The volume per atom and Fermi velocity of crystals that contain tantalum

The table below lists the volume per atom and Fermi velocity of 12 crystals that contain tantalum, all of which were calculated with r2SCAN+rVV10 in the unnamed code.

\begin{tabular}{lrrr}
\hline
crystal & structure & volume per atom (Å³) & mean Fermi velocity (×10⁵ m/s) \\
\hline
TaSnPbC & R3m & 22.3 & 6.8 \\
TaCo2Ir & P4/mmm & 12.7 & 3.6 \\
TaCrC2 & P4/mmm & 10.3 & 5.9 \\
TiTaRu2 & P2/m & 15.5 & 5.2 \\
TiTaC2 & P4/mmm & 10.6 & 7.2 \\
TaAlC2 & P4/mmm & 10.4 & 5.2 \\
TiTaAl2 & P2/m & 16.7 & 3.0 \\
TaC & zinc blende & 13.9 & 7.6 \\
TaCo2Rh & P4/mmm & 12.5 & 3.6 \\
TaWMo & I4mm & 16.3 & 8.1 \\
Ta2BP & R-3m & 14.0 & 4.8 \\
TaRe & Cmmm & 16.0 & 7.0 \\
\hline
\end{tabular}

The Fermi velocity ranges from 3.0 ×10⁵ m/s for TiTaAl2 up to 8.1 ×10⁵ m/s for TaWMo. No consistent trend links the volume per atom to the Fermi velocity across these crystals.